Calculations with RPBE in Quantum ESPRESSO were carried out for 6 crystals of space group P-6m2, and the resulting net spin moment per atom and density of states near the Fermi level are tabulated below. Relaxation of the crystal structures had been carried out with PBE in advance.

<table>
<tr><th>crystal</th><th>net moment per atom (μB)</th><th>DOS within 0.2 eV of the Fermi level (states/eV per atom)</th></tr>
<tr><td>RuBC</td><td>0.3</td><td>0.7</td></tr>
<tr><td>Co6WMo</td><td>0.2</td><td>0.8</td></tr>
<tr><td>CoBC</td><td>0.6</td><td>1.0</td></tr>
<tr><td>Co2NiPd</td><td>1.2</td><td>1.1</td></tr>
<tr><td>AlCo2Ni</td><td>0.9</td><td>1.1</td></tr>
<tr><td>Co2NiRu</td><td>0.9</td><td>1.4</td></tr>
</table>

A tendency is seen for the net spin moment per atom to be larger in crystals whose density of states near the Fermi level is higher. An exception is Co2NiRu: its density of states near the Fermi level is higher than that of Co2NiPd (1.4 states/eV per atom against 1.1 states/eV per atom), yet its net spin moment per atom is smaller (0.9 μB against 1.2 μB). A net spin moment per atom of 1.2 μB is calculated for Co2NiPd, the largest value in the table. The smallest, 0.2 μB, belongs to Co6WMo.